For 9 crystals of three elements, the elastic constant C12, elastic constant C11 and volume per atom shown below come from calculations with PBEsol, run in GPAW 26.7.0.

| crystal | structure | C12 (GPa) | C11 (GPa) | volume per atom (Å³) |
|---|---|---|---|---|
| TiBiO3 | cubic perovskite | 136.2 | 311.29 | 12.09 |
| BeCuS2 | P-4m2 | 56.2 | 135.78 | 15.54 |
| Mg2SeS | P3m1 | 45.0 | 76.21 | 24.28 |
| BaVO3 | cubic perovskite | 122.1 | 321.17 | 12.01 |
| NaPbI3 | cubic perovskite | 4.2 | 43.54 | 47.66 |
| Si6SnPb | R3m | 47.1 | 131.85 | 23.61 |
| MgHg2S3 | I-4m2 | 39.0 | 88.32 | 24.51 |
| CsNa2As | Heusler | 10.4 | 42.30 | 28.20 |
| AlGa2Sb3 | P3m1 | 33.7 | 99.69 | 28.73 |

As a rule, the elastic constant C12 falls as the volume per atom rises in this table. TiBiO3 and BaVO3 go against this tendency. TiBiO3 has the larger volume per atom (12.09 Å³ against 12.01 Å³), yet its elastic constant C12 is higher than that of BaVO3: 136.2 GPa compared with 122.1 GPa.